Listed are 13 crystals of four elements with their density and bulk modulus, as calculated with PET-OMat-S in UPET 0.3.1.

```
crystal      structure  density (g/cm³)  bulk modulus (GPa)
Ba2ScNbO6       P4/mmm              5.8               137.8
Zn2Ni2SbAs        P4mm              8.1               108.1
SnPbSeO2        P4/mmm              7.7                85.0
Ni3PdPt4Si8         Pm              9.5               166.3
Ti2TaNbSi4        Pmmm              6.5               145.3
ZrHf2CN2            Pm             11.1               239.8
TaWMo2N4          Amm2             12.2               359.1
Sr2ZnAsP        Cmc2_1              4.3                43.7
MnFeNi2Pt4      I4/mmm             15.2               145.7
Co2Ag2Si3Ge         Pm              6.9               110.5
Ti4Al3Si4Ge         C2              4.2               117.5
Ta3Nb3C2N4        Pmm2             11.1               309.6
Zr2HfTi2N5        Immm              7.9               251.4
```

Of the crystals listed, MnFeNi2Pt4 has the highest density (15.2 g/cm³) and Ti4Al3Si4Ge the lowest density (4.2 g/cm³). In most cases the density is higher where the bulk modulus is higher. The tendency does not hold for Ti2TaNbSi4 and Zn2Ni2SbAs: the bulk modulus of Ti2TaNbSi4 is higher (145.3 GPa against 108.1 GPa), while its density is lower (6.5 g/cm³ against 8.1 g/cm³). The density averages 10.9 g/cm³ among the 3 crystals that contain nickel and 7.8 g/cm³ among the rest.